Each of the 7 crystals that contain silicon in the table has its band gap, heat capacity at 300 K, shear modulus and mean nearest-neighbour distance listed, as calculated with LDA in VASP 6.6.1.

```
crystal	structure	band gap (eV)	isobaric heat capacity at 300 K (J/(K·mol of atoms))	shear modulus (GPa)	mean nearest-neighbour distance (Å)
Mg4SiGe	P4/mmm	0.0	23.1	45.4	2.7168
Mg8Si3Ge	Pm-3m	0.0	23.0	45.7	2.7165
ZrPtSi	half-Heusler	1.4	23.0	68.9	2.6179
HfPtSi	half-Heusler	1.4	23.2	72.8	2.6016
NiIrSi4	P4/mmm	0.0	21.9	54.7	2.3587
NiSi2	fluorite	0.0	21.9	54.3	2.3213
SiO2	rutile	5.7	13.8	220.5	1.7602
```

The heat capacity at 300 K and the mean nearest-neighbour distance tend to rise together: a higher heat capacity at 300 K usually comes with a larger mean nearest-neighbour distance. Compare HfPtSi with Mg8Si3Ge. With 23.2 J/(K·mol of atoms), HfPtSi has a higher heat capacity at 300 K than Mg8Si3Ge (23.0 J/(K·mol of atoms)), and still its mean nearest-neighbour distance of 2.6016 Å is smaller than that of Mg8Si3Ge, which is 2.7165 Å.